Table of mean nearest-neighbour distance and surface energy for films that contain tungsten

The table below gives the mean nearest-neighbour distance and surface energy of 11 films that contain tungsten, all calculated with EAM in LAMMPS.

```
crystal       crystal structure    film  mean nearest-neighbour distance (Å)  surface energy (J/m²)
Ta2W(110)                P4/mmm   6.9 Å                                 2.77                  2.118
Ta2WMo3(010)               Amm2   9.2 Å                                 2.73                  2.203
AgW4(010)                  Fmmm   8.9 Å                                 2.73                  2.134
Ta2W2Mo(110)               I4mm   6.8 Å                                 2.73                  2.220
TaWMo2(110)             Heusler   9.0 Å                                 2.72                  2.292
AgW2(010)                  Fmmm   4.4 Å                                 2.71                  1.838
ReW2(001)                  Fmmm  13.3 Å                                 2.68                  2.498
W3Mo2(100)                 C2/m   6.4 Å                                 2.67                  3.010
ReW4(100)                  C2/m   6.5 Å                                 2.66                  2.927
TiW2(100)                  C2/m   3.9 Å                                 2.64                  2.309
WMo3(0001)                 R-3m   3.7 Å                                 2.59                  2.860
```

On the whole, the surface energy is lower where the mean nearest-neighbour distance is larger. The tendency does not hold for Ta2WMo3(010) and AgW2(010). With a mean nearest-neighbour distance of 2.73 Å, Ta2WMo3(010) exceeds AgW2(010) (2.71 Å), while its surface energy of 2.203 J/m² is higher than the 1.838 J/m² of AgW2(010). In this table the largest mean nearest-neighbour distance belongs to Ta2W(110) (2.77 Å) and the smallest to WMo3(0001) (2.59 Å).